### Table of mean nearest-neighbour distance and density for crystals of three elements

Below are 8 crystals of three elements. For each, the table gives mean nearest-neighbour distance and density as calculated with GFN1-xTB in tblite 0.8.0.

```
crystal            mean nearest-neighbour distance (Å)  density (g/cm³)
B5As4P (R3m)                                    2.0212            4.975
In5BP6 (Cm)                                     2.3368            4.529
Ga3In4As7 (R3m)                                 2.5318            5.514
InB4P5 (Cm)                                     2.0461            3.635
Ga5InAs6 (R3)                                   2.4851            5.230
Si2Ge3Sn (Cmc2_1)                               2.4696            4.455
Ga7InAs8 (P3m1)                                 2.4920            5.170
In4As3P (Amm2)                                  2.6037            5.366
```

There is a tendency here. Crystals with a larger mean nearest-neighbour distance usually have a higher density. Compare Si2Ge3Sn with B5As4P. Si2Ge3Sn has the larger mean nearest-neighbour distance (2.4696 Å against 2.0212 Å), but its density is lower (4.455 g/cm³ against 4.975 g/cm³). Ga3In4As7 has the highest density in the table, 5.514 g/cm³. InB4P5 has the lowest density, 3.635 g/cm³. Crystals that contain arsenic number 5. On average their density is 5.251 g/cm³. For the remaining crystals it is 4.206 g/cm³.